The table lists the ionisation energy, band gap and surface energy of 10 films that contain yttrium, calculated with PBEsol in VASP.

| crystal | crystal structure | film | ionisation energy (eV) | band gap (eV) | surface energy (J/m²) |
|---|---|---|---|---|---|
| Ba2YTaO6(110) | Fm-3m | 8.9 Å | 5.31 | 2.275 | 1.409 |
| LuYO3(11-20) | P3m1 | 3.6 Å | 4.71 | 2.819 | 1.354 |
| YAl2InN4(11-20) | R3m | 7.8 Å | 4.01 | 0.812 | 1.767 |
| LaLuY2O6(010) | Cm | 5.5 Å | 3.96 | 2.456 | 1.462 |
| YCrO3(100) | Pnma | 11.0 Å | 3.93 | 0.418 | 1.589 |
| YAlN2(11-20) | P3m1 | 8.6 Å | 3.90 | 1.830 | 0.901 |
| LaYO3(11-20) | P-3m1 | 5.7 Å | 3.87 | 2.418 | 1.290 |
| Y2CoAgSb2(11-20) | R3m | 4.6 Å | 3.54 | 0.157 | 1.140 |
| Y2ScAlN4(11-20) | R3m | 4.9 Å | 3.31 | 0.344 | 2.515 |
| Ca2Y2As2C(11-20) | P-6m2 | 4.2 Å | 2.98 | 0.158 | 0.711 |

Of the crystals listed, LuYO3(11-20) has the largest band gap (2.819 eV) and Y2CoAgSb2(11-20) the smallest (0.157 eV). Where the ionisation energy is higher, the band gap is mostly larger too. Although YAl2InN4(11-20) has a higher ionisation energy than LaYO3(11-20) (4.01 eV and 3.87 eV), its band gap of 0.812 eV is smaller than the 2.418 eV of LaYO3(11-20). Another exception concerns Ba2YTaO6(110) and LaLuY2O6(010). The ionisation energy of Ba2YTaO6(110), 5.31 eV, is higher than that of LaLuY2O6(010), 3.96 eV, yet the band gap of Ba2YTaO6(110), 2.275 eV, is smaller than that of LaLuY2O6(010), 2.456 eV. Averaged over the 5 crystals that contain oxygen, the band gap is 2.077 eV. Over the other crystals it is 0.660 eV. LaLuY2O6(010) and YCrO3(100) have nearly the same ionisation energy (3.96 eV and 3.93 eV) but clearly different values of band gap (2.456 eV and 0.418 eV).